**Computed change in volume per atom and distance to the site's neighbours of selected point defects in crystals that contain nitrogen**

Listed below are 10 point defects in crystals that contain nitrogen together with their change in volume per atom and distance to the site's neighbours. All values were obtained from PBEsol calculations performed in VASP.

| crystal | crystal structure | defect | change in volume (%) | mean distance to neighbours (Å) |
|---|---|---|---|---|
| Si3Ge2SnN8 | Pm | Ga-doped, cell of 28 atoms | 0.930 | 1.894 |
| SiGeN2O | P2_1 | 16.7% F | 2.577 | 2.042 |
| AlGa2N3 | Immm | Ti-doped, cell of 30 atoms | 1.020 | 2.109 |
| HfN | zinc blende | O-doped, cell of 32 atoms | -0.027 | 2.137 |
| Ta5NbN6 | Pmm2 | O-doped, cell of 24 atoms | 0.152 | 2.239 |
| Zr2Hf5N7 | R-3m | 14.3% C | 1.138 | 2.264 |
| Ti3VC2N2 | R3m | 12.5% S | 3.080 | 2.312 |
| TaNb3N4 | P-6m2 | Sn-doped, cell of 24 atoms | 1.901 | 2.381 |
| Ti7C2N5 | C2/m | 20% P | 8.591 | 2.382 |
| ZrHfN2 | P4/nmm | P-doped, cell of 32 atoms | 3.341 | 2.411 |

In general, a larger distance to the site's neighbours is accompanied by a larger change in volume per atom, with some exceptions. O-doped Ta5NbN6 and SiGeN2O with 16.7% F run against the tendency: with a distance to the site's neighbours of 2.239 Å against 2.042 Å, O-doped Ta5NbN6 has the larger distance to the site's neighbours, whereas its change in volume per atom, 0.152 % against 2.577 %, is smaller.